Ionisation energy, electron affinity, band gap and mean nearest-neighbour distance for a set of single layers

The table below lists the ionisation energy, electron affinity, band gap and mean nearest-neighbour distance of 9 single layers, all calculated with PBE+D4 in CP2K 2026.2.

```
crystal  ionisation energy (eV)  electron affinity (eV)  band gap (eV)  mean nearest-neighbour distance (Å)
Bi2Se3                    5.927                    4.98            1.0                                2.910
InS                       6.553                    4.72            1.8                                2.541
GaInSeS                   5.885                    4.63            1.3                                2.516
AlBP2                     5.434                    3.68            1.8                                1.964
GaN                       5.280                    3.07            2.2                                1.855
BP                        5.311                    4.42            0.9                                1.846
Al2BN3                    5.300                    1.91            3.4                                1.579
B2PN                      5.213                    3.32            1.9                                1.561
AlB2N3                    5.410                    1.40            4.0                                1.518
```

As a rule, though not always, a crystal with a higher ionisation energy also has a larger mean nearest-neighbour distance. AlB2N3 and GaN show that the rule can fail. The ionisation energy is higher for AlB2N3 (5.410 eV) than for GaN (5.280 eV), whereas the mean nearest-neighbour distance is smaller for AlB2N3 (1.518 Å) than for GaN (1.855 Å).